Elastic constant C11, elastic constant C12 and Poisson's ratio computed for crystals of space group Fd-3m

For 9 crystals of space group Fd-3m, the elastic constant C11, elastic constant C12 and Poisson's ratio were calculated at the r2SCAN level using the unnamed code. The results are collected in the following table.

```
crystal  C11 (GPa)  C12 (GPa)  Poisson's ratio
LiAl            79      35.77            0.181
LiGa            81      35.55            0.194
SnS2            72      31.51            0.229
LiZn            65      38.12            0.236
TaAgO3         217     105.71            0.291
Co             300     157.33            0.300
AgNbO3         198     101.56            0.304
AgPO3          343     178.84            0.307
Pd             214     139.16            0.352
```

The Poisson's ratio and the elastic constant C12 tend to rise together: where the Poisson's ratio is higher, the elastic constant C12 is usually higher too. Compare SnS2 and LiAl: the Poisson's ratio is 0.229 for SnS2 and 0.181 for LiAl, so SnS2 has the higher Poisson's ratio. Its elastic constant C12, however, is lower: 31.51 GPa against 35.77 GPa. Of all entries, Pd has the highest Poisson's ratio (0.352) and LiAl the lowest (0.181).